Below are PET-OMAD-S values of transverse speed of sound, bulk modulus, shear modulus and mean nearest-neighbour distance for 10 crystals of four elements, all calculated with UPET 0.3.1.

| crystal | structure | transverse speed of sound (km/s) | bulk modulus (GPa) | shear modulus (GPa) | mean nearest-neighbour distance (Å) |
|---|---|---|---|---|---|
| Zr2TaNbN4 | P2_1/m | 3.936 | 266.40 | 149.4 | 2.2036 |
| Zr2HfNbN4 | P-6m2 | 3.887 | 249.23 | 141.7 | 2.2289 |
| Zr2Hf2CN3 | Cm | 3.796 | 241.72 | 150.5 | 2.2507 |
| HfPdWSi | Pmmm | 2.471 | 194.36 | 80.8 | 2.7127 |
| Zr8Te3SeN8 | Imm2 | 3.185 | 140.62 | 68.6 | 2.3181 |
| AlB4Sb3As2 | Imm2 | 3.342 | 96.83 | 61.0 | 2.1801 |
| Li2AlBS4 | I-4 | 3.346 | 56.02 | 24.4 | 2.0970 |
| AlGaIn4As6 | P3m1 | 2.283 | 55.77 | 27.4 | 2.5555 |
| Al2In2Sb3As | Pmm2 | 2.179 | 48.55 | 23.7 | 2.6472 |
| Na8MgIn3Pb4 | P-6m2 | 1.317 | 19.72 | 8.4 | 3.1607 |

The shear modulus is usually higher where the bulk modulus is higher. Compared with Zr2Hf2CN3, Zr2TaNbN4 has a higher bulk modulus (266.40 GPa versus 241.72 GPa) and yet a lower shear modulus (149.4 GPa versus 150.5 GPa). The mean bulk modulus is 224.49 GPa among the 4 crystals that contain zirconium and 78.54 GPa among the rest.